For 9 crystals of space group Pmmm that contain sulfur, lattice parameter a and density were calculated with PBEsol using GPAW. The results are given below. Calculations of this type leave open whether these crystals can all be made. Some of them have so far existed only on paper.

<table>
<tr><th>crystal</th><th>a (Å)</th><th>density (g/cm³)</th></tr>
<tr><td>Hg4SeS3</td><td>3.890</td><td>9.6</td></tr>
<tr><td>Cd2Sn2Te3S</td><td>4.197</td><td>6.8</td></tr>
<tr><td>Pb4SeS3</td><td>4.203</td><td>7.9</td></tr>
<tr><td>Sn4SeS3</td><td>4.092</td><td>5.6</td></tr>
<tr><td>NiS3</td><td>3.400</td><td>4.6</td></tr>
<tr><td>Ge4SeS3</td><td>3.811</td><td>4.9</td></tr>
<tr><td>Hg4TeSeS2</td><td>3.999</td><td>9.7</td></tr>
<tr><td>Sc2ZrAs2S2</td><td>5.165</td><td>4.5</td></tr>
<tr><td>Hg2Sn2Te3S</td><td>4.194</td><td>8.1</td></tr>
</table>

The largest lattice parameter a in the table belongs to Sc2ZrAs2S2 (5.165 Å), the smallest to NiS3 (3.400 Å). Within this set, density does not follow lattice parameter a in any clear way.